# Computed mean nearest-neighbour distance, ionisation energy and layer spacing for sheets that contain tellurium

Here we compare 12 sheets that contain tellurium by their mean nearest-neighbour distance, ionisation energy and layer spacing. Every value comes from an r2SCAN+D3(BJ) calculation in GPAW.

```
crystal,form,mean nearest-neighbour distance (Å),ionisation energy (eV),layer spacing (Å)
Bi2Te2S,"parallel, Te over Te",3.01,5.5,11.0492
Bi2TeSe2,"parallel, Se over Te",2.94,5.8,9.9677
BiSbTeSe2,2 layers,2.90,5.6,9.9056
HgPbTe2,2 layers,2.89,5.4,8.2309
InTe,2 layers,2.81,5.3,8.9393
In2Te5,2 layers,2.81,5.2,6.8556
MoTeSe,4 layers,2.60,5.1,6.8792
Al2GaTe3,2 layers,2.58,5.2,7.6976
GaTe,3 layers,2.54,5.0,8.5168
CrSiTe3,2 layers,2.52,5.2,6.9685
W2TeS3,2 layers,2.45,4.4,6.2689
CdMoTeO6,2 layers,1.85,8.3,9.0225
```

- Where the ionisation energy is higher, the layer spacing tends to be larger too.
- Compare In2Te5 with GaTe. The ionisation energy is higher for In2Te5, 5.2 eV against 5.0 eV, and still the layer spacing of In2Te5 is smaller: 6.8556 Å against 8.5168 Å.
- No crystal here has an ionisation energy above that of CdMoTeO6, 8.3 eV, and none falls below that of W2TeS3, 4.4 eV.